**Tabulated formation energy, band gap and volume per atom for crystals that contain potassium**

Each of the 6 crystals that contain potassium in the table has been treated with PBEsol in VASP, and the formation energy, band gap and volume per atom given there are the results of these calculations.

```
crystal,structure,formation energy (eV/atom),band gap (eV),volume per atom (Å³)
KSrHfBiO6,P4/nmm,-2.32,0.0,14.2
K3NaCuCl6,R-3m,-1.52,0.0,27.6
K2PtI6,Fm-3m,-0.95,0.2,37.6
K2AuAs,Cmcm,-0.48,0.9,28.8
K2TiCl6,P2_1/c,-1.85,2.2,25.9
KCNO,Pbcm,-1.01,4.7,16.0
```

Broadly speaking, formation energy and volume per atom move together: the crystals whose formation energy is higher mostly show a larger volume per atom. Counter to this trend, the formation energy of K2AuAs (−0.48 eV/atom) is higher than that of K2PtI6 (−0.95 eV/atom), and yet the volume per atom of K2AuAs (28.8 Å³) is smaller than that of K2PtI6 (37.6 Å³). The formation energy ranges from −2.32 eV/atom for KSrHfBiO6 to −0.48 eV/atom for K2AuAs.

Band gaps calculated with PBEsol are usually smaller than measured ones.